The table below lists the density of states near the Fermi level and maximum atomic spin moment of 6 point defects in crystals that contain selenium. All values were calculated with r2SCAN+rVV10 in VASP. The crystal structures had been relaxed with PBE+D3(BJ) before these calculations.

\begin{tabular}{lrrrr}
\hline
crystal & crystal structure & defect & DOS within 0.4 eV of the Fermi level (states/eV per atom) & max. spin moment of an atom (μB) \\
\hline
VMoSe2S2 & P3m1 & H interstitial, cell of 25 atoms & 0.14 & 0.90 \\
VWSe2S2 & P3m1 & Se vacancy (next to 3 W), cell of 23 atoms & 0.19 & 0.98 \\
V2SeS3 & P3m1 & Br-doped, cell of 24 atoms & 0.25 & 1.00 \\
VMoSe4 & P-6m2 & Cr-doped, cell of 24 atoms & 0.17 & 1.08 \\
NbWSe2S2 & P-6m2 & V-doped, cell of 24 atoms & 0.23 & 1.37 \\
TaMoSe2S2 & P-6m2 & Fe-doped, cell of 24 atoms & 0.37 & 2.06 \\
\hline
\end{tabular}

The density of states near the Fermi level and the maximum atomic spin moment tend to go together in this table: a higher density of states near the Fermi level usually comes with a larger maximum atomic spin moment. Compare the Se vacancy in VWSe2S2 with Cr-doped VMoSe4. Although the Se vacancy in VWSe2S2 has the higher density of states near the Fermi level (0.19 states/eV per atom versus 0.17 states/eV per atom), its maximum atomic spin moment of 0.98 μB is smaller than the 1.08 μB of Cr-doped VMoSe4. Looking at the maximum atomic spin moment column, the largest value is 2.06 μB for Fe-doped TaMoSe2S2 and the smallest is 0.90 μB for the H interstitial in VMoSe2S2.